### Crystals that contain tin, band gaps

The table lists the band gaps of 10 crystals that contain tin, calculated with GLLB-SC in GPAW. The structures used here are those relaxed with PBEsol. The mean atomic mass requires no calculation beyond the formula.

| crystal | band gap (eV) | mean atomic mass (u) |
|---|---|---|
| SnPbO3 (I4/m) | 2.874 | 74.78 |
| SrSnO2 (P2_1/m) | 3.665 | 59.58 |
| Si4GeSnN8 (P1) | 4.575 | 29.70 |
| HfSn3O8 (Cmmm) | 4.171 | 55.22 |
| CdSnF6 (R-3) | 7.384 | 43.14 |
| WSnO5 (Pmc2_1) | 4.458 | 54.65 |
| Ti3SnSe8 (P-4) | 1.738 | 74.51 |
| Si3SnO8 (Fmm2) | 6.792 | 27.58 |
| AlInSn2O6 (R3) | 2.294 | 47.52 |
| ScSnSbS4 (I-4m2) | 0.255 | 59.10 |

A larger band gap generally goes with a lower mean atomic mass. SnPbO3 and ScSnSbS4 run against this tendency. SnPbO3 has the larger band gap, 2.874 eV against 0.255 eV, but its mean atomic mass, 74.78 u, is higher than the 59.10 u of ScSnSbS4.